# Minimum direct gaps of crystals that contain silver

For 19 crystals that contain silver, the minimum direct gaps were calculated with r2SCAN+rVV10 using VASP, and the results are given below. Before these calculations, the structures had been relaxed with r2SCAN. The mean atomic mass followed from the formula and was not part of the calculated results.

| crystal | structure | minimum direct gap (eV) | mean atomic mass (u) |
|---|---|---|---|
| AgSiBO4 | I-4 | 3.357 | 30 |
| AgGeBO4 | I-4 | 2.604 | 36 |
| AlAgMo2O8 | P2/c | 2.060 | 38 |
| AgSnBO4 | I-4 | 1.453 | 43 |
| K2VAgS4 | Fddd | 1.629 | 46 |
| AlAgW2O8 | P2/c | 2.419 | 53 |
| NbInAg2O5 | P4mm | 0.429 | 56 |
| AlGa2Ag3S6 | P31c | 1.661 | 57 |
| CaAg2O2 | I4_1/amd | 1.618 | 58 |
| Ag3PS4 | Pmn2_1 | 1.551 | 60 |
| K2TaAgS4 | Fddd | 2.756 | 62 |
| SrAg2O2 | I4_1/amd | 1.762 | 67 |
| AgCl | rock salt | 3.483 | 72 |
| AgSbS2 | C2/c | 1.725 | 73 |
| BaAg2O2 | I4_1/amd | 2.134 | 77 |
| Ag2O | Pn-3m | 0.217 | 77 |
| Cs2AgBiCl6 | Fm-3m | 3.146 | 80 |
| LuAgSe2 | P2_12_12_1 | 1.570 | 110 |
| AgBiI4 | Imma | 1.510 | 137 |

Comparing minimum direct gap with mean atomic mass for these crystals gave no clear tendency in either direction. Of all entries, the minimum direct gap of AgCl was largest (3.483 eV), and that of Ag2O was smallest (0.217 eV).

The calculations did not settle whether every crystal listed can be made. Some are known only on paper.